Below are 10 magnesium-doped crystals with their maximum gap near the Fermi level, distance to the site's neighbours and change in volume per atom. All values come from r2SCAN+rVV10 calculations run in the unnamed plane-wave code.

| crystal | crystal structure | defect | max. gap near the Fermi level (eV) | mean distance to neighbours (Å) | change in volume (%) |
|---|---|---|---|---|---|
| CsLiMoO4 | F-43m | Mg-doped, cell of 28 atoms | 4.65 | 1.90 | 2.5 |
| Cu2ZnSnSe4 | I-42m | Mg-doped, cell of 32 atoms | 0.27 | 2.55 | 2.4 |
| PbTiO3 | P4mm | Mg-doped, cell of 40 atoms | 2.20 | 2.03 | 1.7 |
| LiH | rock salt | Mg-doped, cell of 54 atoms | 3.58 | 1.96 | 1.6 |
| MnNiF6 | R-3 | Mg-doped, cell of 32 atoms | 1.42 | 1.96 | 1.0 |
| Ba2CuO2F | R-3m | Mg-doped, cell of 42 atoms | 1.52 | 1.88 | 0.9 |
| HgSe | P3_221 | Mg-doped, cell of 24 atoms | 1.01 | 2.58 | -1.2 |
| GeSb4Te7 | P-3m1 | Mg-doped, cell of 48 atoms | 0.42 | 2.99 | -1.5 |
| PbSe | rock salt | Mg-doped, cell of 32 atoms | 0.55 | 2.88 | -1.7 |
| Bi4Sb2Te8S | C2/m | Mg-doped, cell of 30 atoms | 0.67 | 2.91 | -2.2 |

Of all entries, Mg-doped CsLiMoO4 reaches the largest change in volume per atom with 2.5 %, while Mg-doped Bi4Sb2Te8S stays at -2.2 %, the smallest value listed. The distance to the site's neighbours mostly runs against the change in volume per atom. A crystal whose change in volume per atom is larger usually has a smaller distance to the site's neighbours. Mg-doped Cu2ZnSnSe4 and Mg-doped Ba2CuO2F break the pattern. Mg-doped Cu2ZnSnSe4 has the larger change in volume per atom, 2.4 % to 0.9 %, but its distance to the site's neighbours is larger, 2.55 Å to 1.88 Å. The mean change in volume per atom is 1.7 % for the 3 crystals that contain oxygen and -0.2 % for all others.